## Results on band gap and mean nearest-neighbour distance for crystals of space group P2_1/m that contain oxygen

For 6 crystals of space group P2_1/m that contain oxygen, the band gap and mean nearest-neighbour distance have been calculated with WC, using SIESTA. The results are collected in the table below. Unlike the other columns, the mean atomic mass was not calculated but derived from the formula.

```
crystal,band gap (eV),mean atomic mass (u),mean nearest-neighbour distance (Å)
Ag2CO3,0.493,46,1.6106
YScO3,3.981,36,2.0922
MgSn3O4,0.563,56,2.1404
BeGa2O4,2.619,30,1.7462
MgGe3O4,1.173,38,1.9833
K2HBrO,3.718,35,2.0377
```

The band gap ranges from 0.493 eV for Ag2CO3 to 3.981 eV for YScO3. A higher mean atomic mass is, for the most part, accompanied by a smaller band gap. The comparison of YScO3 with BeGa2O4 runs against this tendency. Although the mean atomic mass of YScO3 is higher, at 36 u compared with 30 u, its band gap of 3.981 eV is larger than the 2.619 eV of BeGa2O4.